# Crystals of space group P31m: shear modulus, bulk modulus and formation energy

Below are 11 crystals of space group P31m with their shear modulus, bulk modulus and formation energy. The values come from SevenNet-l3i5 calculations in SevenNet. Not every crystal here need be one that can be made, since some exist only on paper, and the calculations do not settle this.

| crystal | shear modulus (GPa) | bulk modulus (GPa) | formation energy (eV/atom) |
|---|---|---|---|
| In6Sb3As2P | 17 | 42.71 | -0.16 |
| Ga6Sb3As2P | 24 | 48.20 | -0.21 |
| Al6As5P | 32 | 69.40 | -0.52 |
| MgZn2Cd3Te6 | 13 | 37.19 | -0.53 |
| Al6AsP5 | 39 | 82.78 | -0.61 |
| Al2Ga3InN6 | 89 | 167.42 | -0.72 |
| Tl3As5O9 | 3 | 4.00 | -1.11 |
| Zr3HfNb2C3N3 | 134 | 273.37 | -1.13 |
| Zr3Hf2NbC3N3 | 129 | 254.76 | -1.20 |
| Al5GaN6 | 111 | 191.90 | -1.30 |
| Sc6AsN5 | 28 | 109.95 | -1.54 |

Of all the entries, Zr3HfNb2C3N3 has the highest bulk modulus, at 273.37 GPa. The lowest is that of Tl3As5O9, at 4.00 GPa. Where the bulk modulus is higher, the shear modulus is mostly higher too. Sc6AsN5 and Al6As5P go against this: Sc6AsN5 has the higher bulk modulus (109.95 GPa against 69.40 GPa), yet its shear modulus is lower (28 GPa against 32 GPa). For the 5 crystals that contain nitrogen, the mean bulk modulus is 199.48 GPa. The remaining crystals give 47.38 GPa.